Calculated change in volume per atom, distance to the site's neighbours and maximum gap near the Fermi level across silicon-doped crystals that contain phosphorus

The unnamed code was used to compute the change in volume per atom, distance to the site's neighbours and maximum gap near the Fermi level of 6 silicon-doped crystals that contain phosphorus with r2SCAN+D3(BJ). The table collects the results.

```
crystal,crystal structure,defect,change in volume (%),mean distance to neighbours (Å),max. gap near the Fermi level (eV)
AsPO4,Pnma,"Si-doped, cell of 48 atoms",1.22,1.625,4.594
ZnSnP2,P-4m2,"Si-doped, cell of 32 atoms",0.31,2.453,0.606
TiPBr,P3m1,"Si-doped, cell of 27 atoms",-0.45,2.528,0.804
In3CuP2Te2,P-4m2,"Si-doped, cell of 32 atoms",0.36,2.542,0.487
AlGa3P4,P-4m2,"Si-doped, cell of 32 atoms",0.54,2.384,1.463
Al5As2P3,I-4m2,"Si-doped, cell of 50 atoms",-0.64,2.362,1.772
```

As a rule, the distance to the site's neighbours goes down as the maximum gap near the Fermi level goes up. It is a tendency, not a law. Not every crystal fits. Si-doped TiPBr has a larger maximum gap near the Fermi level than Si-doped ZnSnP2, 0.804 eV against 0.606 eV. Yet its distance to the site's neighbours is larger, 2.528 Å against 2.453 Å.